# Defect formation energy and outward shift of the neighbours of point defects in crystals that contain nitrogen

This table lists the defect formation energy and outward shift of the neighbours of 7 point defects in crystals that contain nitrogen. We calculate all values with SevenNet-l3i5 in SevenNet 0.13.0.

\begin{tabular}{lrrrr}
\hline
crystal & crystal structure & defect & defect formation energy (eV) & mean outward shift of neighbours (Å) \\
\hline
MgZnSi2N4 & Pc & Si vacancy (site 2 of 2), cell of 31 atoms & 11.292 & 0.21 \\
Si3N4 & P31c & Si vacancy (site 2 of 2), cell of 27 atoms & 7.874 & 0.37 \\
Mg2SiSnN4 & C2 & Mg-on-Si antisite, cell of 32 atoms & 5.064 & 0.25 \\
Zr2Hf3N5 & R-3m & Zr vacancy, cell of 29 atoms & 2.752 & 0.10 \\
NbWCN & Pmm2 & N vacancy, cell of 31 atoms & 2.172 & 0.01 \\
Ta2WMoN4 & P3m1 & W-on-Ta antisite (site 2 of 2), cell of 32 atoms & 1.697 & 0.00 \\
Ta3Nb2CN4 & P3m1 & C vacancy, cell of 39 atoms & 1.219 & 0.04 \\
\hline
\end{tabular}

The defect formation energy ranges from 1.219 eV for the C vacancy in Ta3Nb2CN4 to 11.292 eV for the Si vacancy in MgZnSi2N4. The outward shift of the neighbours and the defect formation energy tend to rise together: a larger outward shift of the neighbours usually comes with a higher defect formation energy.

The Si vacancy in Si3N4 breaks the pattern relative to the Si vacancy in MgZnSi2N4. Its outward shift of the neighbours is larger (0.37 Å against 0.21 Å), while its defect formation energy is lower (7.874 eV against 11.292 eV). For the 3 crystals that contain silicon, the defect formation energy averages 8.077 eV, compared with 1.960 eV for the rest.

All defects are neutral. Their energies assume that atoms are exchanged with the pure elements.